Density and mean nearest-neighbour distance of crystals that contain antimony

Listed below are 12 crystals that contain antimony with their density and mean nearest-neighbour distance, as computed with rev-vdW-DF2 in VASP.

```
crystal              density (g/cm³)  mean nearest-neighbour distance (Å)
GeBi2Sb2Te7 (P-3m1)              6.9                               3.0602
BiSbTe2S (Cm)                    6.7                               2.9129
Sb2TeSe2 (C2/m)                  6.1                               2.8835
Bi3SbSe4S2 (Cm)                  6.8                               2.8352
SiPbBiSb (R3m)                   7.5                               2.7521
Sb2AsTeSe (C2/m)                 6.2                               2.7148
Ge2SnSb2S6 (R3m)                 4.5                               2.6330
NbSbSe4 (C2/m)                   5.7                               2.6143
InGeSbS4 (R3m)                   4.6                               2.6094
Bi3SbS8 (Cm)                     5.8                               2.4442
BSb (Fmm2)                       4.8                               2.1487
Al3Sb2As3N4 (P3m1)               5.1                               2.1245
```

The density and the mean nearest-neighbour distance tend to increase together across the table. Although SiPbBiSb has a higher density than BiSbTe2S (7.5 g/cm³ and 6.7 g/cm³), its mean nearest-neighbour distance of 2.7521 Å is smaller than the 2.9129 Å of BiSbTe2S. The density is highest for SiPbBiSb, at 7.5 g/cm³, and lowest for Ge2SnSb2S6, at 4.5 g/cm³.